# Results for lead-doped crystals that contain selenium: substitution energy and distance to the site's neighbours

I've put the substitution energy and distance to the site's neighbours of 10 lead-doped crystals that contain selenium into the table below. The figures come from PET-OMat-S calculations run in UPET 0.3.1.

```
crystal,crystal structure,defect,substitution energy (eV),mean distance to neighbours (Å)
GaCuSe2,I-42d,"Pb-doped, −1.6% biaxial strain in the (001) plane, cell of 32 atoms",1.5,2.878
GaInCdSe4,I-4,"Pb-doped, cell of 35 atoms",1.4,2.819
VCu3Se4,P-43m,"Pb-doped, cell of 32 atoms",1.2,2.840
Al2TeSe,–,"Pb-doped, sheet, cell of 36 atoms",1.1,2.867
Cr2CdSe4,spinel,"Pb-doped, cell of 28 atoms",0.9,2.889
Ga2Ag2TeSe3,Fmm2,"Pb-doped, cell of 32 atoms",0.8,2.973
NaInSe2,R-3m,"Pb-doped, cell of 28 atoms",0.7,3.013
PdSe2,Pa-3,"Pb-doped, cell of 24 atoms",0.6,2.999
BiSb3Te4Se2,–,"Pb-doped, sheet, cell of 20 atoms",-0.3,3.134
ScSbTe2Se,–,"Pb-doped, sheet, cell of 35 atoms",-0.9,3.034
```

Of all the crystals here, Pb-doped BiSb3Te4Se2 has the largest distance to the site's neighbours (3.134 Å) and Pb-doped GaInCdSe4 the smallest (2.819 Å). If you compare two crystals, the one with the higher substitution energy usually has the smaller distance to the site's neighbours. Pb-doped GaCuSe2 goes against this: its substitution energy is higher than that of Pb-doped VCu3Se4 (1.5 eV against 1.2 eV), yet its distance to the site's neighbours is larger (2.878 Å against 2.840 Å). Split the table into the 4 crystals that contain tellurium and the rest, and the mean distance to the site's neighbours is 3.002 Å in the first group and 2.906 Å in the second.